For 11 crystals that contain indium, the volumes per atom were computed with PBEsol in GPAW 26.7.0, and the results appear in the table. The column of mean atomic masses derived from the formulas, not from the calculations.

| crystal | structure | volume per atom (Å³) | mean atomic mass (u) |
|---|---|---|---|
| YInPt | P-62m | 21.0 | 132.94 |
| GaIn4Sb3As2 | Cm | 30.5 | 104.41 |
| Ga2InSb3 | P6_3mc | 30.5 | 103.26 |
| NaInTe2 | R-3m | 29.5 | 98.25 |
| Ga5In2Sb5As2 | Cm | 28.4 | 95.49 |
| AlGa3In2Sb2As4 | C2 | 26.5 | 84.08 |
| CrIn2FeCu4 | R-3m | 14.0 | 73.96 |
| GaIn3S4 | I422 | 22.9 | 67.80 |
| In4PN3 | P-43m | 17.6 | 66.53 |
| InCuF4 | C2/m | 14.1 | 42.39 |
| Sc3AlIn2N6 | Cm | 11.2 | 39.63 |

Broadly, the crystals with the higher mean atomic masses were also those with the larger volumes per atom. One exception was YInPt compared with NaInTe2. Its mean atomic mass was higher, at 132.94 u versus 98.25 u, but its volume per atom, at 21.0 Å³, was smaller than the 29.5 Å³ of NaInTe2. The mean volume per atom was 29.0 Å³ for the 4 crystals that contain antimony and 18.6 Å³ for the remainder.